Calculations with PBEsol in the unnamed plane-wave code gave the work function, mean nearest-neighbour distance and density of states near the Fermi level of 11 films with (11-20) faces, which are collected in this table.

| crystal | crystal structure | film | work function (eV) | mean nearest-neighbour distance (Å) | DOS within 0.2 eV of the Fermi level (states/eV per atom) |
|---|---|---|---|---|---|
| HfTa2Nb3C3(11-20) | – | 9 Å, Hf at the surface | 3.3 | 2.12 | 0.539 |
| Ti3AlN4(11-20) | P3m1 | 6.4 Å | 3.4 | 1.88 | 0.420 |
| ZrWC2(11-20) | – | 9 Å, W at the surface | 3.9 | 2.13 | 0.539 |
| TaC(11-20) | WC type | 6.0 Å | 4.0 | 2.11 | 0.493 |
| Ti3V10Cr2C10(11-20) | – | 7 Å, Cr at the surface | 4.0 | 1.96 | 0.726 |
| TiW2CN2(11-20) | P-6m2 | 4.3 Å | 4.2 | 2.03 | 0.766 |
| Ti2CoNi2Si4(11-20) | P3m1 | 5.8 Å | 4.4 | 2.29 | 0.644 |
| Al3Cu4(11-20) | R-3m | 4.0 Å | 4.5 | 2.49 | 0.349 |
| Mg2Hf3B10(11-20) | – | 8 Å, Mg at the surface | 4.5 | 1.95 | 0.239 |
| CoNiCu(11-20) | P3m1 | 6.2 Å | 4.6 | 2.37 | 1.138 |
| MoSiC2(11-20) | P3m1 | 7.7 Å | 4.7 | 1.89 | 0.478 |

No clear relation between the work function and the mean nearest-neighbour distance was seen in this table. No crystal in the table had a work function above that of MoSiC2(11-20), which was 4.7 eV, or below that of HfTa2Nb3C3(11-20), which was 3.3 eV.